### Comparing band gap and mean nearest-neighbour distance across crystals of four elements

To get a feel for how such data can be read, we start from a table of 10 crystals of four elements. Their band gap and mean nearest-neighbour distance were calculated with PBE+U in the unnamed code. The mean atomic mass is listed only for comparison, since it can be found from the formula without any calculation.

```json
[
  {"crystal": "CaZnC2O6 (R-3)", "band gap (eV)": 4.0, "mean nearest-neighbour distance (Å)": 1.49, "mean atomic mass (u)": 23},
  {"crystal": "Li3In2CoO6 (C2/m)", "band gap (eV)": 2.9, "mean nearest-neighbour distance (Å)": 2.04, "mean atomic mass (u)": 34},
  {"crystal": "Li3InCo2O6 (C2/m)", "band gap (eV)": 2.6, "mean nearest-neighbour distance (Å)": 1.99, "mean atomic mass (u)": 29},
  {"crystal": "SrCaTi2O6 (Pmm2)", "band gap (eV)": 2.5, "mean nearest-neighbour distance (Å)": 2.03, "mean atomic mass (u)": 32},
  {"crystal": "BaSrTi2O6 (R3m)", "band gap (eV)": 2.4, "mean nearest-neighbour distance (Å)": 2.09, "mean atomic mass (u)": 42},
  {"crystal": "Ti2SnPb3O9 (P4/mmm)", "band gap (eV)": 2.3, "mean nearest-neighbour distance (Å)": 2.15, "mean atomic mass (u)": 65},
  {"crystal": "HfTi2Pb3O9 (P4/mmm)", "band gap (eV)": 2.2, "mean nearest-neighbour distance (Å)": 2.16, "mean atomic mass (u)": 69},
  {"crystal": "ZrTi2Pb3O9 (P4/mmm)", "band gap (eV)": 2.2, "mean nearest-neighbour distance (Å)": 2.16, "mean atomic mass (u)": 64},
  {"crystal": "Li2ZrWO6 (P4/m)", "band gap (eV)": 2.2, "mean nearest-neighbour distance (Å)": 2.03, "mean atomic mass (u)": 38},
  {"crystal": "Ba2TiSnO6 (P4/mmm)", "band gap (eV)": 2.2, "mean nearest-neighbour distance (Å)": 2.19, "mean atomic mass (u)": 54}
]
```

In most cases, the crystal with the larger band gap of a pair is also the one whose mean atomic mass is lower, so one property tends to fall as the other rises. The comparison of Ti2SnPb3O9 with Li2ZrWO6 goes against the trend. Although Ti2SnPb3O9 has the larger band gap of the two, 2.3 eV rather than 2.2 eV, its mean atomic mass is higher: 65 u against 38 u. Among the crystals listed, 6 contain titanium. Their band gap averages 2.3 eV, compared with 2.9 eV for the others.